**Table of mean nearest-neighbour distance and formation energy for crystals that contain sulfur**

This exercise uses calculated data for 11 crystals that contain sulfur. The table gives mean nearest-neighbour distance and formation energy, obtained with PET-MAD-S 1.6+D3(BJ) in UPET 0.3.1.

```
crystal,mean nearest-neighbour distance (Å),formation energy (eV/atom)
K5CuS3 (P-62m),2.760,-1.08
Al4TeSeS2 (P3m1),2.434,-0.79
La3AgGeS7 (P6_3),2.492,-1.86
KBiS2 (R-3m),2.927,-1.04
GeSnSe3S (Pm),2.572,-0.32
Cd7Se2S5 (I-4m2),2.551,-0.82
BiSbS2I2 (Pmc2_1),2.745,-0.61
Mg2Zn2SeS3 (R3m),2.386,-1.33
MoSeS (P3m1),2.456,-0.90
WS2 (R3m),2.408,-1.01
Sb4Te2SeS3 (Pm),2.675,-0.20
```

Sorting by the formation energy does not put the mean nearest-neighbour distance in any clear order. The two quantities appear unrelated here. The mean nearest-neighbour distance ranges from 2.386 Å for Mg2Zn2SeS3 to 2.927 Å for KBiS2. So KBiS2 has the largest value, and Mg2Zn2SeS3 has the smallest.